Calculated density of states near the Fermi level, Drude plasma energy and c-axis product of resistivity and mean free path of crystals of space group R-3m

Here we look at 15 crystals of space group R-3m. Their density of states near the Fermi level, Drude plasma energy and c-axis product of resistivity and mean free path, given in the table, come from calculations with PBEsol carried out in Quantum ESPRESSO. Note that the column for the mean atomic mass comes from the formula alone and not from the calculations.

```
crystal  DOS within 0.2 eV of the Fermi level (states/eV per atom)  Drude plasma energy (eV)  mean atomic mass (u)  c-axis product of resistivity and mean free path (×10⁻¹⁶ Ω m²)
RhIr                                                          1.13                      9.83                   148                                                           3.804
Ba2N                                                          0.66                      2.21                    96                                                          87.020
Sc2SeS                                                        0.50                      4.05                    50                                                          29.171
Ti3C2                                                         0.48                      3.15                    34                                                          26.573
Ti2CO                                                         0.41                      5.90                    31                                                          19.138
GaAg                                                          0.34                      9.25                    89                                                          10.177
Sr2N                                                          0.32                      2.55                    63                                                         181.130
Cu                                                            0.31                      8.71                    64                                                           7.035
Ca2N                                                          0.30                      2.68                    31                                                         247.550
TiTaC2                                                        0.29                      6.21                    63                                                           9.125
Ta3C2                                                         0.29                      5.13                   113                                                           9.143
Ag2Au                                                         0.27                      8.50                   138                                                          11.088
CdAg2                                                         0.27                      8.13                   109                                                           9.661
Hf2CN                                                         0.22                      6.89                    96                                                          10.444
Li3Ga2                                                        0.18                      5.67                    32                                                          17.921
```

The Drude plasma energy ranges from 2.21 eV for Ba2N up to 9.83 eV for RhIr. The c-axis product of resistivity and mean free path and the Drude plasma energy tend to move in opposite directions: where the c-axis product of resistivity and mean free path is larger, the Drude plasma energy is usually lower. Ag2Au and Ta3C2 go against this tendency. Ag2Au has the larger c-axis product of resistivity and mean free path (11.088 ×10⁻¹⁶ Ω m² against 9.143 ×10⁻¹⁶ Ω m²), yet its Drude plasma energy is higher: 8.50 eV against 5.13 eV.